# Calculated volume per atom and density for crystals that contain cobalt

Using VASP 6.6.1 and HSE06, the volume per atom and density were calculated for 12 crystals that contain cobalt. The results are tabulated below. Unlike the other columns, the mean atomic mass is obtained from the formula rather than from the calculations.

| crystal | volume per atom (Å³) | density (g/cm³) | mean atomic mass (u) |
|---|---|---|---|
| CoAg2SiTe4 (I-4) | 29.77 | 5.67 | 102 |
| Nb4Co4Si3Ge (P-43m) | 14.47 | 7.31 | 64 |
| NbCoSi (half-Heusler) | 14.33 | 6.95 | 60 |
| CoSiGe (P4/nmm) | 13.31 | 6.64 | 53 |
| CoSiGe (half-Heusler) | 13.29 | 6.65 | 53 |
| NbCo2Ru (P4/mmm) | 12.45 | 10.40 | 78 |
| CoSi2 (fluorite) | 12.35 | 5.16 | 38 |
| Co2RuMo (P4/mmm) | 11.99 | 10.90 | 79 |
| CoSnO3 (R-3) | 11.40 | 6.58 | 45 |
| AlCoNO (Pmc2_1) | 11.03 | 4.36 | 29 |
| CoSi (CsCl type) | 10.54 | 6.85 | 44 |
| CoSi (P2_13) | 10.36 | 6.97 | 44 |

Crystals with a higher mean atomic mass tend to have a larger volume per atom as well, although the trend is not without exceptions. A case that does not fit is the comparison of Co2RuMo (mean atomic mass 79 u, volume per atom 11.99 Å³) with CoSiGe (P4/nmm) (mean atomic mass 53 u, volume per atom 13.31 Å³), where the higher mean atomic mass is accompanied by a smaller volume per atom. The volumes per atom range from 10.36 Å³ for CoSi (P2_13) to 29.77 Å³ for CoAg2SiTe4.